**Computed gap between filled and empty levels and maximum atomic spin moment across point defects in crystals that contain germanium**

This brief covers 7 point defects in crystals that contain germanium. Their gap between filled and empty levels and maximum atomic spin moment were calculated with HSE03, run in VASP 6.6.1. Structures come from an earlier relaxation with r2SCAN.

| crystal | crystal structure | defect | gap between filled and empty levels (eV) | max. spin moment of an atom (μB) |
|---|---|---|---|---|
| K2GeF6 | P-3m1 | F vacancy, cell of 26 atoms | 2.12 | 0.355 |
| LaYGeO5 | Pc | H interstitial, cell of 33 atoms | 1.50 | 0.201 |
| Si3Ge3N8 | Pm | Sb-doped, cell of 28 atoms | 0.71 | 0.217 |
| Si2GeSnO8 | Cmm2 | Si vacancy (site 2 of 2), cell of 23 atoms | 0.43 | 0.687 |
| Mg4SiGeO8 | P3m1 | Mg vacancy (site 1 of 2), cell of 27 atoms | 0.24 | 0.391 |
| SiGe5N8 | Pm | Ge vacancy (site 3 of 5), cell of 27 atoms | 0.23 | 0.619 |
| GeSnBi4Se8 | – | 12.5% Pb, sheet | 0.00 | 0.129 |

The Si vacancy in Si2GeSnO8 has the largest maximum atomic spin moment (0.687 μB), while GeSnBi4Se8 with 12.5% Pb has the smallest maximum atomic spin moment (0.129 μB). In this table the maximum atomic spin moment and the gap between filled and empty levels show no clear relation. Averaged over the 4 crystals that contain silicon, the maximum atomic spin moment is 0.479 μB. The remaining crystals average 0.228 μB.